**Table of volume per atom and density for crystals that contain scandium**

Below are the volume per atom and density of 11 crystals that contain scandium. The calculations used PBE as implemented in the unnamed plane-wave code. The mean atomic mass is not a calculated result. It follows directly from the formula.

```json
[
  {"crystal": "Sc2GaSbAs2", "structure": "P6/mmm", "mean atomic mass (u)": 71.9, "volume per atom (Å³)": 39.3, "density (g/cm³)": 3.0},
  {"crystal": "Na3ScTlP3", "structure": "P4mm", "mean atomic mass (u)": 51.4, "volume per atom (Å³)": 29.9, "density (g/cm³)": 2.9},
  {"crystal": "Sc2GaS", "structure": "P4/mmm", "mean atomic mass (u)": 47.9, "volume per atom (Å³)": 25.1, "density (g/cm³)": 3.2},
  {"crystal": "Sc3PdRu", "structure": "Pm-3m", "mean atomic mass (u)": 68.5, "volume per atom (Å³)": 23.6, "density (g/cm³)": 4.8},
  {"crystal": "ScSb2P3", "structure": "P4/mmm", "mean atomic mass (u)": 63.6, "volume per atom (Å³)": 22.5, "density (g/cm³)": 4.7},
  {"crystal": "Sc4Al", "structure": "R-3m", "mean atomic mass (u)": 41.4, "volume per atom (Å³)": 22.4, "density (g/cm³)": 3.1},
  {"crystal": "ScGa2AsP2", "structure": "P4/mmm", "mean atomic mass (u)": 53.5, "volume per atom (Å³)": 21.7, "density (g/cm³)": 4.1},
  {"crystal": "ScSi2", "structure": "P4/mmm", "mean atomic mass (u)": 33.7, "volume per atom (Å³)": 20.2, "density (g/cm³)": 2.8},
  {"crystal": "Sc2BN", "structure": "P6_3/mmc", "mean atomic mass (u)": 28.7, "volume per atom (Å³)": 17.7, "density (g/cm³)": 2.7},
  {"crystal": "ScTi2O2", "structure": "P6_3/mmc", "mean atomic mass (u)": 34.5, "volume per atom (Å³)": 11.9, "density (g/cm³)": 4.8},
  {"crystal": "ScAlC2N2", "structure": "C2/m", "mean atomic mass (u)": 20.7, "volume per atom (Å³)": 10.6, "density (g/cm³)": 3.2}
]
```

Compared pair by pair, the crystal whose mean atomic mass is higher usually has the larger volume per atom too. Sc3PdRu and Na3ScTlP3 go against this tendency. Sc3PdRu has the higher mean atomic mass (68.5 u against 51.4 u), yet its volume per atom is smaller: 23.6 Å³ against 29.9 Å³. The same happens with ScSb2P3 and Sc2GaS: ScSb2P3 has the higher mean atomic mass, 63.6 u versus 47.9 u, while its volume per atom, 22.5 Å³, is smaller than that of Sc2GaS, 25.1 Å³. Volumes calculated with PBE are usually a little larger than measured ones. The densities are therefore slightly too low.